The table below gives the ionisation energy and minimum direct gap of 7 films with (001) faces, all calculated with HSE06@PBE in GPAW. The structures had already been relaxed with LDA before any of these calculations.

| crystal | crystal structure | film | ionisation energy (eV) | minimum direct gap (eV) |
|---|---|---|---|---|
| PbS(001) | rock salt | 17.5 Å | 4.493 | 1.2 |
| AlGaInN3(001) | P2_1 | 9.8 Å | 6.894 | 2.9 |
| ZrSO(001) | P2_13 | 8.5 Å | 5.416 | 3.4 |
| AlGaO3(001) | C2/m | 11.0 Å | 8.133 | 3.5 |
| MgO(001) | rock salt | 12.5 Å | 6.476 | 5.3 |
| RbF(001) | rock salt | 5.5 Å | 7.333 | 6.8 |
| NaF(001) | rock salt | 9.0 Å | 8.648 | 7.8 |

On the whole, crystals with a higher ionisation energy also have a larger minimum direct gap, though not without exceptions. Take AlGaInN3(001) and ZrSO(001), which do not fit: the ionisation energy of AlGaInN3(001) is higher (6.894 eV, against 5.416 eV for ZrSO(001)), whilst its minimum direct gap is smaller (2.9 eV, against 3.4 eV). The ionisation energy is highest for NaF(001), at 8.648 eV, and lowest for PbS(001), at 4.493 eV.